# Band gap, electron affinity and ionisation energy for films that contain aluminium: calculated values

The table below gives the band gap, electron affinity and ionisation energy of 10 films that contain aluminium, as calculated with r2SCAN in VASP 6.6.1. The calculations were done on structures that had previously been relaxed with PBEsol.

```
crystal             crystal structure                    film  band gap (eV)  electron affinity (eV)  ionisation energy (eV)
Al2O3(0001)                    P3_121                  11.0 Å          4.209                   3.127                     7.3
Al2InP3(010)                     Imm2                   5.9 Å          0.636                   5.155                     5.8
Al2GaIn3As3P3(010)                 Cm                  18.4 Å          1.367                   4.075                     5.4
Al2PN(11-20)                     P3m1                   6.9 Å          1.987                   3.514                     5.5
AlGa4P5(100)                    I-4m2                   5.8 Å          0.606                   5.060                     5.7
LaAlH6(11-20)                    R-3m                   6.4 Å          2.932                   2.701                     5.6
Al4GaAs5(100)                     I-4                   4.5 Å          0.193                   4.595                     4.8
Al3P2N(110)                         –  12 Å, N at the surface          1.006                   3.933                     4.9
AlGaInN3(001)                    P2_1                  14.7 Å          2.050                   4.295                     6.3
Al2Ga3Sb5(100)                   Imm2                   8.7 Å          0.827                   4.037                     4.9
```

The electron affinity is largest for Al2InP3(010) (5.155 eV) and smallest for LaAlH6(11-20) (2.701 eV). The band gap and the electron affinity broadly run in opposite directions: the crystals with a larger band gap mostly have a smaller electron affinity. Against this tendency, AlGaInN3(001) has a larger band gap than Al3P2N(110) (2.050 eV against 1.006 eV) and still a larger electron affinity (4.295 eV against 3.933 eV). The mean electron affinity is 4.412 eV among the 5 crystals that contain gallium and 3.686 eV among the others.